The table lists 6 films that contain niobium together with their density of states near the Fermi level and work function. All values were calculated with r2SCAN+SOC in the unnamed plane-wave code. The crystal structures were relaxed beforehand with r2SCAN.

| crystal | crystal structure | film | DOS within 0.2 eV of the Fermi level (states/eV per atom) | work function (eV) |
|---|---|---|---|---|
| MgNbPt2(110) | P4/mmm | 4.0 Å | 0.70 | 4.336 |
| Nb8Ru(101) | I4/mmm | 9.2 Å | 0.97 | 3.657 |
| Nb3S4(0001) | P6_3/m | 8.4 Å | 0.62 | 4.400 |
| Ta6Nb(10-11) | R-3 | 8.2 Å | 1.22 | 3.985 |
| HfTaNbC3(100) | Imm2 | 9.5 Å | 0.30 | 3.736 |
| NbGe2(11-20) | P6_222 | 5.8 Å | 0.58 | 4.172 |

For Ta6Nb(10-11) the density of states near the Fermi level is 1.22 states/eV per atom, the highest value in the table. For HfTaNbC3(100) it is 0.30 states/eV per atom, the lowest value. Plotting the work function against the density of states near the Fermi level would give a scattered picture. In this table the two show no clear connection.